Crystals that contain platinum: elastic constant C13, Grüneisen parameter, Poisson's ratio and entropy at 298 K

The table lists the elastic constant C13, Grüneisen parameter, Poisson's ratio and entropy at 298 K of 10 crystals that contain platinum. All values were calculated with PET-OMAD-S in UPET.

```
crystal    structure  C13 (GPa)  Grüneisen parameter at 300 K  Poisson's ratio  entropy at 298 K (J/(K·mol of atoms))
Al3Pt          P-6m2      81.75                         1.717           0.3855                                     31
CdPt         WC type     129.37                         2.375           0.3625                                     43
Rb2PtC2        P-3m1       9.42                         1.355           0.3096                                     38
MgPt         WC type     115.01                         1.788           0.3973                                     37
VPt           P4/mmm     160.46                         2.145           0.2460                                     31
HfPtRuSi2      I-4m2     129.76                         1.631           0.2992                                     30
CdPtF6           R-3      27.90                         0.341           0.2786                                     27
K2PtC2         P-3m1       9.22                         1.371           0.3027                                     34
PtBi       NiAs type      80.46                         1.938           0.3708                                     49
PtSn       NiAs type      89.19                         1.956           0.3448                                     42
```

Of all entries, CdPt has the largest Grüneisen parameter: 2.375. At the other end is CdPtF6, with 0.341. As a rule, the Grüneisen parameter is larger where the elastic constant C13 is higher. The rule is not strict. An exception: HfPtRuSi2 has a higher elastic constant C13 than PtBi (129.76 GPa against 80.46 GPa). Its Grüneisen parameter is smaller all the same (1.631 against 1.938).